Table of maximum shift of a host atom, outward shift of the neighbours and defect formation energy for niobium vacancies

I used VASP with PBE to calculate the maximum shift of a host atom, outward shift of the neighbours and defect formation energy of 9 niobium vacancies, and the table lists the results.

```
crystal  crystal structure                                              defect  max. shift of a host atom (Å)  mean outward shift of neighbours (Å)  defect formation energy (eV)
NbMoN2               P-6m2                        Nb vacancy, cell of 35 atoms                          0.108                                  0.10                         0.295
Nb5CN4                I4/m  Nb vacancy (next to 2 C and 4 N), cell of 29 atoms                          0.248                                 -0.03                         0.666
NbO2                     –                 Nb vacancy, sheet, cell of 35 atoms                          1.290                                  0.43                         1.621
ZrNbCN              P4/mmm                        Nb vacancy, cell of 31 atoms                          0.138                                  0.08                         2.745
TaNbN2                  Cm          Nb vacancy (6-fold site), cell of 23 atoms                          0.118                                  0.09                         3.885
Nb2VN3              Pmn2_1          Nb vacancy (site 1 of 2), cell of 23 atoms                          0.134                                  0.08                         4.361
NbAlFe2            Heusler                        Nb vacancy, cell of 31 atoms                          0.043                                 -0.04                         4.498
TaNbP2                  Cm          Nb vacancy (site 1 of 2), cell of 23 atoms                          0.076                                 -0.03                         4.559
TaNbO5                Pmm2                        Nb vacancy, cell of 27 atoms                          1.294                                 -0.13                        12.680
```

Where one crystal has a higher defect formation energy than another, its outward shift of the neighbours is in most cases smaller. The tendency does not hold for the Nb vacancy in TaNbN2 and the Nb vacancy in Nb5CN4. The defect formation energy is 3.885 eV for the Nb vacancy in TaNbN2 and 0.666 eV for the Nb vacancy in Nb5CN4, so it is higher for the Nb vacancy in TaNbN2, whereas the outward shift of the neighbours of the Nb vacancy in TaNbN2 (0.09 Å) is larger than that of the Nb vacancy in Nb5CN4 (-0.03 Å). Each defect is neutral, and its energy is stated for atoms exchanged with the pure elements.